# Sheets that contain germanium: electron affinity and ionisation energy

We consider 14 sheets that contain germanium. Their electron affinity and ionisation energy, given in the table, are results of SCAN calculations carried out in VASP. The structures on which these results rest had been relaxed with PBEsol beforehand.

```
crystal,electron affinity (eV),ionisation energy (eV)
GeSe,3.3,4.32
GeBi2Te4,4.1,5.24
Ge3SnC4,2.7,4.93
SiGe5P6,3.9,5.89
GeSnC2,3.0,4.84
GeSn3C4,3.3,4.77
GeSnSe3S,5.7,6.13
GeSnSe4,5.5,5.99
SiGe10P12C,4.4,5.93
GeSnS4,5.5,6.77
Sc2GeTe4,4.5,5.49
GeC,2.8,5.03
GeS,3.2,4.64
Ge2SeS,3.2,4.43
```

Among these crystals, GeSnS4 has the highest ionisation energy and GeSe the lowest. In most cases, the crystals whose ionisation energy is higher are also those whose electron affinity is larger. One exception is Ge3SnC4. Its ionisation energy of 4.93 eV exceeds the 4.32 eV of GeSe, while its electron affinity, at 2.7 eV, is smaller than that of GeSe, at 3.3 eV.